Listed below are 10 crystals of space group R3m that contain silver together with their transverse speed of sound, elastic constant C33 and lattice parameter a. These values were obtained from calculations with EAM performed in LAMMPS.

| crystal | transverse speed of sound (km/s) | C33 (GPa) | a (Å) |
|---|---|---|---|
| Al2CoAg | 2.6 | 168 | 2.787 |
| Al2CuAg | 2.4 | 166 | 2.818 |
| Al2CuAg2 | 2.2 | 154 | 2.835 |
| Co2CuAg | 2.1 | 243 | 2.659 |
| Co2Cu2Ag | 2.1 | 236 | 2.638 |
| CoNi3Ag4 | 2.1 | 215 | 2.749 |
| CoCuAg2 | 2.0 | 208 | 2.762 |
| AlCu2Ag2 | 2.0 | 160 | 2.799 |
| CoCu2Ag2 | 2.0 | 206 | 2.735 |
| CoCu2Ag | 1.9 | 218 | 2.673 |

A tendency was apparent for the lattice parameter a to be smaller in crystals whose elastic constant C33 was higher. An exception to this tendency was Al2CuAg: its elastic constant C33 was higher than that of AlCu2Ag2 (166 GPa against 160 GPa), yet its lattice parameter a was larger (2.818 Å against 2.799 Å). Averaged over the 4 crystals that contain aluminium, the elastic constant C33 was 162 GPa, compared with 221 GPa for the remaining crystals.